Crystals that contain iron: net spin moments per atom

The table lists the net spin moments per atom of 10 crystals that contain iron, calculated with LDA in SIESTA 5.4.2. Before these calculations, each structure was relaxed with PBE. Unlike the other columns, the mean atomic mass follows directly from the formula.

```
crystal      structure  net moment per atom (μB)  mean atomic mass (u)
SrZrFe2O6          R32                      0.00                  38.7
FeCo3B2           Fmm2                      0.80                  42.4
Fe3Co3S8          R-3m                      0.26                  42.9
Rb4FeSbCl12     P4/mmm                      0.27                  52.5
FeNi            P4/nmm                      1.53                  57.3
FeCo7             Pmm2                      1.66                  58.5
Sc4FeCo3Rh4       P2/m                      0.29                  68.7
Fe3Ni3Pt           R3m                      1.46                  77.0
Fe4Pd3            R-3m                      1.74                  77.5
Fe3Ni5Pt2         C2/m                      1.19                  85.1
```

Of all entries, Fe4Pd3 shows the largest net spin moment per atom (1.74 μB) and SrZrFe2O6 the smallest net spin moment per atom (0.00 μB). Where the mean atomic mass is higher, the net spin moment per atom is usually larger too.

Fe3Ni5Pt2 runs against this: its mean atomic mass is higher than that of FeCo7 (85.1 u against 58.5 u), yet its net spin moment per atom is smaller (1.19 μB against 1.66 μB). The same holds for Rb4FeSbCl12 against FeCo3B2: mean atomic mass 52.5 u against 42.4 u, hence higher for Rb4FeSbCl12, while the net spin moment per atom of Rb4FeSbCl12 (0.27 μB) is smaller than the 0.80 μB of FeCo3B2. The mean net spin moment per atom is 1.39 μB among the 3 crystals that contain nickel and 0.72 μB among the others.